## Data on band gaps for crystals that contain tellurium

Using GPAW with revPBE+D3(BJ), we calculated the band gaps of 7 crystals that contain tellurium, and the results are collected in the table. Prior to these calculations, PBEsol was used to relax the structures. Mean atomic mass is not a calculated result but follows from the chemical formula.

```
crystal       structure  mean atomic mass (u)  band gap (eV)
Ag2Bi2TeSCl4       Amm2                    94            1.4
Zn4TeO7           F-43m                    42            0.0
AgBiTeCl2          Cmcm                   103            1.7
ZnHgSnTe3          Imm2                   128            0.3
K4TeO5              P-1                    36            2.1
Mg4TeO7           F-43m                    28            0.6
Be4TeO7           F-43m                    23            1.2
```

Among all entries, K4TeO5 shows the largest band gap (2.1 eV) and Zn4TeO7 the smallest (0.0 eV). Sorted by band gap, the crystals fall in no recognizable order of mean atomic mass.

Calculated with revPBE+D3(BJ), band gaps tend to be smaller than measured ones. Not all of these crystals need be makeable, and calculations of this kind do not decide that. Some exist only on paper.